Crystals of space group Pm: calculated volume per atom and formation energy

The volume per atom and formation energy given below for 14 crystals of space group Pm come from calculations with PBEsol in GPAW. Unlike the other columns, the mean atomic mass comes straight from the chemical formula and was not calculated. Calculations of this kind do not show whether all of these crystals can be made, and some of them exist only on paper.

| crystal | mean atomic mass (u) | volume per atom (Å³) | formation energy (eV/atom) |
|---|---|---|---|
| Pb4TeSeS2 | 137.4 | 28.76 | -0.451 |
| Ni3PtGe4 | 82.7 | 13.93 | -0.410 |
| ScAlGaInAs4 | 69.5 | 25.40 | -0.392 |
| Zn2Hg2Se3S | 100.1 | 24.71 | -0.433 |
| Cd3HgTe2Se2 | 118.9 | 31.08 | -0.389 |
| CoPd2PtSi4 | 72.4 | 13.88 | -0.647 |
| Pt4SiGe3 | 128.3 | 15.88 | -0.563 |
| Cu6MoSnS8 | 53.3 | 18.38 | -0.382 |
| Ni4SiGe3 | 60.1 | 12.82 | -0.424 |
| Ti4Ta2NbMoC8 | 52.4 | 10.36 | -0.722 |
| Zr4W3MoSi8 | 77.3 | 15.61 | -0.486 |
| Pd4SiGe3 | 84.0 | 15.54 | -0.536 |
| NaAuH2O2 | 42.3 | 10.84 | -0.684 |
| Ta3NbSe6 | 111.0 | 19.37 | -0.831 |

At one end of the range sits Cd3HgTe2Se2, whose volume per atom is 31.08 Å³, and at the other end sits Ti4Ta2NbMoC8, with 10.36 Å³. There is a general tendency for the mean atomic mass to be higher where the volume per atom is larger. ScAlGaInAs4 and Pt4SiGe3 go against this tendency: with a volume per atom of 25.40 Å³, ScAlGaInAs4 exceeds Pt4SiGe3 (15.88 Å³) in this respect, yet its mean atomic mass, 69.5 u, is lower than that of Pt4SiGe3, 128.3 u. The comparison of Cu6MoSnS8 and Ni3PtGe4 does not fit the tendency either, since Cu6MoSnS8 has the larger volume per atom, 18.38 Å³ against 13.93 Å³, while its mean atomic mass is lower, 53.3 u against 82.7 u for Ni3PtGe4. Pt4SiGe3 and Zr4W3MoSi8 differ little in volume per atom, at 15.88 Å³ and 15.61 Å³, but clearly in mean atomic mass, at 128.3 u and 77.3 u. The volume per atom grows steadily along Ni4SiGe3 12.82 Å³, Pd4SiGe3 15.54 Å³, Pt4SiGe3 15.88 Å³, as one element is replaced by the next heavier member of its group. The mean volume per atom is 25.98 Å³ among the 4 crystals that contain selenium and 15.26 Å³ among those that do not.